For 13 crystals of two elements, the bulk modulus and mean nearest-neighbour distance given here were obtained from calculations with PBE+rVV10L, performed in VASP.

```
crystal,bulk modulus (GPa),mean nearest-neighbour distance (Å)
CdTe (wurtzite),37.88,2.8449
MoSe2 (CdI2 type),40.17,2.5588
MoSe2 (R3m),42.04,2.5403
GaSb (zinc blende),47.38,2.6770
CdSe (wurtzite),47.99,2.6678
InAs (zinc blende),51.05,2.6660
CdS (wurtzite),57.15,2.5525
GaAs (zinc blende),63.84,2.4780
Si5Sn (P3m1),75.88,2.3952
AlCu (P4/mmm),112.10,2.6176
InN (rock salt),165.74,2.3457
GaN (zinc blende),175.77,1.9636
AlN (rock salt),254.94,2.0317
```

The bulk modulus and the mean nearest-neighbour distance vary largely in opposite directions: a higher bulk modulus usually coincides with a smaller mean nearest-neighbour distance. A counterexample is provided by CdSe and MoSe2 (CdI2 type). With a bulk modulus of 47.99 GPa, CdSe exceeds the 40.17 GPa of MoSe2 (CdI2 type) in this respect, yet its mean nearest-neighbour distance is larger: 2.6678 Å, as opposed to 2.5588 Å for MoSe2 (CdI2 type). Taken as a group, the 3 crystals that contain nitrogen reach a mean bulk modulus of 198.82 GPa. The mean for the rest of the table is 57.55 GPa.